### Table of crystals of space group R3m that contain tellurium with their band gaps

Below you'll find band gaps for 11 crystals of space group R3m that contain tellurium. These are calculated values (r2SCAN, run in VASP 6.6.1). Structural relaxation was done separately, with PBE, before any of these values were calculated. The mean atomic mass is taken from the formula, not from any of the calculations.

```json
[
  {"crystal": "Hg3PbTe2Se2", "mean atomic mass (u)": 152.76, "band gap (eV)": 0.0},
  {"crystal": "BeCd2Hg2Te5", "mean atomic mass (u)": 127.30, "band gap (eV)": 0.3},
  {"crystal": "Zn4Te3Se", "mean atomic mass (u)": 90.41, "band gap (eV)": 1.1},
  {"crystal": "Cd4Te3Se", "mean atomic mass (u)": 113.93, "band gap (eV)": 0.7},
  {"crystal": "GeSn4Te4Se", "mean atomic mass (u)": 113.68, "band gap (eV)": 0.4},
  {"crystal": "CrAgTe2", "mean atomic mass (u)": 103.77, "band gap (eV)": 0.0},
  {"crystal": "Mg2ZnHgTe4", "mean atomic mass (u)": 103.12, "band gap (eV)": 1.0},
  {"crystal": "MgZnTe2", "mean atomic mass (u)": 86.22, "band gap (eV)": 1.8},
  {"crystal": "Mg2BeHg2Te5", "mean atomic mass (u)": 109.68, "band gap (eV)": 0.6},
  {"crystal": "SnPbTeSe", "mean atomic mass (u)": 133.12, "band gap (eV)": 0.5},
  {"crystal": "Hg4Te3Se", "mean atomic mass (u)": 158.02, "band gap (eV)": 0.0}
]
```

Broadly, the crystals with a larger band gap are the ones with a lower mean atomic mass, though there are exceptions. A case that breaks the pattern is SnPbTeSe. Its band gap is larger than that of CrAgTe2 (0.5 eV vs. 0.0 eV), and still its mean atomic mass is higher, 133.12 u against 103.77 u for CrAgTe2. For Zn4Te3Se 1.1 eV, Cd4Te3Se 0.7 eV, Hg4Te3Se 0.0 eV, where only one element is replaced by the next one down its group, the band gap decreases steadily. Split the table by whether the crystals contain zinc: the 3 that do average 1.3 eV in band gap, the others 0.3 eV.